### Crystals of space group P2/c: formation energy and band gap

Listed here are 19 crystals of space group P2/c with their formation energy and band gap, calculated with r2SCAN in GPAW. The column for mean atomic mass is derived from the formula alone.

```
crystal    formation energy (eV/atom)  mean atomic mass (u)  band gap (eV)
LuTaO4                        −3.5181                  70.0           4.57
YNbO4                         −3.4975                  41.0           3.87
LuNbO4                        −3.4466                  55.3           3.83
NbInO4                        −2.5322                  45.3           3.76
Hf2N2O                        −2.3714                  80.2           2.46
AlAgW2O8                      −2.2546                  52.5           2.45
HfTiO                         −1.8789                  80.8           0.00
AlAgTe2O8                     −1.3602                  43.2           0.00
ZnTeO4                        −1.3122                  42.8           1.47
ZrTiSi4                       −0.4972                  41.9           0.00
TiMoSi4                       −0.4499                  42.7           0.00
TiSiGe                        −0.4465                  49.5           0.00
CaCuAuSn2                     −0.4171                 107.6           0.00
SrCaSi4                       −0.3963                  40.0           0.00
NaAuTe4                       −0.3215                 121.7           0.62
TiAl4Mo                       −0.2669                  42.0           0.00
TiMoGe4                       −0.2150                  72.4           0.00
AgAuTe4                       −0.0930                 135.9           0.00
SiGeSn2                        0.1875                  84.5           0.00
```

The band gap tends to fall as the formation energy rises. An exception is NaAuTe4. Its formation energy is higher than that of HfTiO (−0.3215 eV/atom against −1.8789 eV/atom), but its band gap is larger: 0.62 eV against 0.00 eV. At 0.1875 eV/atom, the formation energy of SiGeSn2 is the highest in the set. The formation energy of LuTaO4 is the lowest, at −3.5181 eV/atom. Crystals that contain niobium (3 of them) have a mean formation energy of −3.1588 eV/atom, compared with −0.9757 eV/atom for the others.